Using LDA in VASP, we calculated the change in volume per atom and distance to the site's neighbours of 10 point defects in crystals that contain nitrogen, and the results are listed below.

<table>
<tr><th>crystal</th><th>crystal structure</th><th>defect</th><th>change in volume (%)</th><th>mean distance to neighbours (Å)</th></tr>
<tr><td>Sc5AlN6</td><td>C2/m</td><td>Mn-doped, cell of 36 atoms</td><td>-1.937</td><td>2.10</td></tr>
<tr><td>MoN</td><td>P6_3/mmc</td><td>V-doped, cell of 32 atoms</td><td>-0.813</td><td>2.14</td></tr>
<tr><td>Cr2Mo2CN3</td><td>P3m1</td><td>25% W</td><td>0.382</td><td>2.13</td></tr>
<tr><td>Al2GaN3</td><td>P3m1</td><td>25% Sc</td><td>5.480</td><td>2.02</td></tr>
<tr><td>Si3N4</td><td>P31c</td><td>S-doped, cell of 28 atoms</td><td>4.212</td><td>2.08</td></tr>
<tr><td>SiGeN2O</td><td>Cc</td><td>25% Al</td><td>1.711</td><td>1.82</td></tr>
<tr><td>GaAlN2</td><td>P3m1</td><td>Si-doped, cell of 36 atoms</td><td>0.072</td><td>1.77</td></tr>
<tr><td>AlGaIn4N6</td><td>P3m1</td><td>6.25% Sn</td><td>0.329</td><td>2.07</td></tr>
<tr><td>Y2Sc3AlN6</td><td>P3m1</td><td>16.7% Ba</td><td>2.745</td><td>2.56</td></tr>
<tr><td>TiN</td><td>rock salt</td><td>W-doped, cell of 32 atoms</td><td>0.500</td><td>2.12</td></tr>
</table>

No clear pattern connects distance to the site's neighbours with change in volume per atom across the table. For change in volume per atom, the extremes are Al2GaN3 with 25% Sc (5.480 %), with the largest value, and Mn-doped Sc5AlN6 (-1.937 %), with the smallest value.